We calculated the volume per atom, elastic constant C33 and elastic constant C13 of 16 crystals that contain aluminium with PET-OMat-S as implemented in UPET 0.3.1, and the values are collected in the table.

| crystal | structure | volume per atom (Å³) | C33 (GPa) | C13 (GPa) |
|---|---|---|---|---|
| LaAl2BiO6 | P4/mmm | 10.96 | 315.5 | 128.2 |
| AlBiO3 | R3c | 11.39 | 212.7 | 40.5 |
| TiAlBi2O6 | R3 | 12.16 | 124.3 | 65.3 |
| Mn2Al3Co | P4/mmm | 12.68 | 174.5 | 111.9 |
| Al4NiCu3 | P4/mmm | 12.87 | 125.7 | 122.8 |
| Al6Co2AgIr3 | P-3m1 | 13.54 | 267.6 | 111.2 |
| Al7Ni | P-6m2 | 15.47 | 117.2 | 60.0 |
| ZrTaAlC | P-3m1 | 15.87 | 263.1 | 87.0 |
| YAl8Ru4 | I4/mmm | 15.98 | 234.4 | 80.7 |
| AlB2Sb2P | I-4m2 | 19.10 | 154.3 | 65.8 |
| LaZn2AlAs | P4/nmm | 20.74 | 106.5 | 52.4 |
| Lu6AlGaC2 | P4/mmm | 21.15 | 201.5 | 28.6 |
| AlInSbN | P3m1 | 22.20 | 131.1 | 40.4 |
| AlSnAsSe | P4/mmm | 22.90 | 147.9 | 25.4 |
| Al3AsSe3 | R3m | 23.98 | 27.1 | 24.2 |
| AlAgTe2 | P-3m1 | 25.45 | 74.7 | 41.6 |

Of the crystals in the table, AlAgTe2 had the largest volume per atom (25.45 Å³) and LaAl2BiO6 the smallest volume per atom (10.96 Å³). When the crystals were compared pairwise, the one with the higher elastic constant C13 usually had the smaller volume per atom. Compared with AlBiO3, ZrTaAlC had a higher elastic constant C13 (87.0 GPa against 40.5 GPa) but a larger volume per atom (15.87 Å³ against 11.39 Å³), contrary to the trend. A further exception was found for Al6Co2AgIr3 and TiAlBi2O6. Although the elastic constant C13 of Al6Co2AgIr3 was higher (111.2 GPa vs. 65.3 GPa), its volume per atom of 13.54 Å³ was larger than the 12.16 Å³ of TiAlBi2O6. Although the elastic constant C13 of AlBiO3 (40.5 GPa) was close to that of AlInSbN (40.4 GPa), the volume per atom differed markedly, at 11.39 Å³ against 22.20 Å³.